## Elastic constant C11, density, elastic constant C33 and maximum zone-centre phonon frequency without LO shift across a set of crystals of space group P4/mmm that contain nickel

Below are elastic constant C11, density, elastic constant C33 and maximum zone-centre phonon frequency without LO shift for 18 crystals of space group P4/mmm that contain nickel. Every value is a calculated result. The calculations used MEAM and were run in LAMMPS 22 Jul 2025.

```
crystal     C11 (GPa)  density (g/cm³)  C33 (GPa)  max. phonon at Γ, no LO shift (cm⁻¹)
FeCoNi6           271              8.7        276                                   309
FeCo6Ni7          102              8.7        276                                   300
MnFe2CoNi8        269              8.6        273                                   302
CrFe2CoNi8        266              8.6        266                                   300
Fe2Co3Ni5         116              8.5        252                                   297
Mn2FeNi9          250              8.5        254                                   314
Fe3CoNi2          336              8.3        276                                   270
Mn4Co3Ni          149              8.3        195                                   283
Mn3Co2Ni          138              8.2        199                                   281
Fe2CoNi           212              8.2        226                                   282
Fe7Co4Ni3         219              8.2        223                                   283
MnFe2Ni3          316              8.2        296                                   267
Fe4Co3Ni          235              8.2        229                                   284
Fe9Co5Ni2         230              8.2        229                                   307
Fe8Co7Ni          245              8.2        241                                   286
Mn3Fe2Ni5         100              8.1        195                                   300
MnFe2Ni2          294              8.1        255                                   265
Mn6FeNi7           70              8.1        202                                   304
```

Compare Fe2Co3Ni5 with Mn2FeNi9. Their elastic constant C33 values, 252 GPa and 254 GPa, are nearly the same. Their elastic constant C11 values, 116 GPa and 250 GPa, are clearly different. In this table, a higher elastic constant C33 tends to go with a higher elastic constant C11. The tendency has exceptions. The tendency does not hold for every pair. For FeCo6Ni7, the elastic constant C33 is higher than for Fe4Co3Ni (276 GPa and 229 GPa), but the elastic constant C11 is lower (102 GPa and 235 GPa).